### Longitudinal speed of sound and transverse speed of sound in crystals of space group P4/mmm that contain selenium

Calculations with PBEsol in VASP provide the longitudinal speed of sound and transverse speed of sound of the 14 crystals of space group P4/mmm that contain selenium compiled below.

| crystal | longitudinal speed of sound (km/s) | transverse speed of sound (km/s) |
|---|---|---|
| Y2SeS | 5.18 | 2.70 |
| K4TeSe | 3.23 | 1.76 |
| MgPbSe2 | 3.94 | 2.25 |
| NbSeF2 | 6.08 | 3.15 |
| BaLi4Se2I2 | 3.14 | 1.62 |
| CaMgSe2 | 5.16 | 3.05 |
| Ba2SeS | 3.97 | 2.25 |
| Mg2SeS | 6.23 | 3.73 |
| Na4SrSe2I2 | 2.84 | 1.30 |
| BaPbSe2 | 3.40 | 1.86 |
| SrLi4Se2I2 | 3.31 | 1.74 |
| Ca2SeO | 5.96 | 3.58 |
| BaZrSeO2 | 5.72 | 3.26 |
| CaLi4Se2I2 | 3.45 | 1.82 |

With 6.23 km/s, Mg2SeS shows the highest longitudinal speed of sound of the crystals listed, whereas Na4SrSe2I2 shows the lowest longitudinal speed of sound, 2.84 km/s. For the majority of entries, a higher transverse speed of sound is accompanied by a higher longitudinal speed of sound. The tendency does not hold for K4TeSe relative to SrLi4Se2I2: with 1.76 km/s against 1.74 km/s, K4TeSe has the higher transverse speed of sound, but its longitudinal speed of sound of 3.23 km/s is lower than that of SrLi4Se2I2, 3.31 km/s. For CaLi4Se2I2 3.45 km/s, SrLi4Se2I2 3.31 km/s, BaLi4Se2I2 3.14 km/s, which differ only in one element taken down a group, the longitudinal speed of sound falls steadily. Separating the 4 crystals that contain iodine from the others gives mean longitudinal speed of sound values of 3.19 km/s and 4.89 km/s, respectively.